The table lists the lattice parameter b and formation energy of 7 crystals of space group Pm that contain nitrogen. We calculate all values with MACE-MPA-0 in MACE 0.3.16.

| crystal | b (Å) | formation energy (eV/atom) |
|---|---|---|
| Li10PNCl4 | 3.88 | -1.1822 |
| MgGa2SnN4 | 3.31 | -0.4182 |
| AlGa3SbPN2 | 3.32 | -0.2400 |
| Zr2Si2GeSnN8 | 3.23 | -0.7012 |
| HfSi2Ge3N8 | 3.10 | -0.6388 |
| SiGe5N8 | 3.09 | -0.2813 |
| Al2Ga2Sb3N | 4.08 | -0.0873 |

Sorting the crystals by lattice parameter b does not bring the formation energy into any clear order. The highest formation energy we find is that of Al2Ga2Sb3N, -0.0873 eV/atom, and the lowest formation energy is that of Li10PNCl4, -1.1822 eV/atom. Averaged over the 3 crystals that contain gallium, the formation energy is -0.2485 eV/atom. For the remaining crystals, the mean is -0.7009 eV/atom.